# A table of crystals that contain sulfur with maximum zone-centre phonon frequency without LO shift and mean nearest-neighbour distance

The maximum zone-centre phonon frequency without LO shift and mean nearest-neighbour distance below are computed values. We got them with PBE+D3(BJ) in GPAW 26.7.0, for 7 crystals that contain sulfur.

<table>
<tr><th>crystal</th><th>structure</th><th>max. phonon at Γ, no LO shift (cm⁻¹)</th><th>mean nearest-neighbour distance (Å)</th></tr>
<tr><td>MoSeS</td><td>P6_3mc</td><td>438.0</td><td>2.44</td></tr>
<tr><td>WSnS4</td><td>P-6m2</td><td>403.5</td><td>2.50</td></tr>
<tr><td>WTeS</td><td>P-3m1</td><td>402.3</td><td>2.52</td></tr>
<tr><td>HgS</td><td>P3_221</td><td>316.2</td><td>2.42</td></tr>
<tr><td>PtSeS</td><td>P-6m2</td><td>292.6</td><td>2.51</td></tr>
<tr><td>As2Te2S</td><td>R3m</td><td>229.8</td><td>2.73</td></tr>
<tr><td>SbAsTe2S</td><td>R3m</td><td>213.2</td><td>2.83</td></tr>
</table>

For the maximum zone-centre phonon frequency without LO shift, the two ends are MoSeS at 438.0 cm⁻¹ and SbAsTe2S at 213.2 cm⁻¹. Put the mean nearest-neighbour distance next to the maximum zone-centre phonon frequency without LO shift. Mostly, when one goes up, the other goes down.

The trend isn't perfect. Compare WSnS4 with HgS. Mean nearest-neighbour distance: 2.50 Å and 2.42 Å. Maximum zone-centre phonon frequency without LO shift: 403.5 cm⁻¹ and 316.2 cm⁻¹. So WSnS4 has the larger mean nearest-neighbour distance, but its maximum zone-centre phonon frequency without LO shift is higher. Here's a pair worth a look. Mean nearest-neighbour distance: 2.50 Å for WSnS4, 2.51 Å for PtSeS. Close. Maximum zone-centre phonon frequency without LO shift: 403.5 cm⁻¹ and 292.6 cm⁻¹. Not close.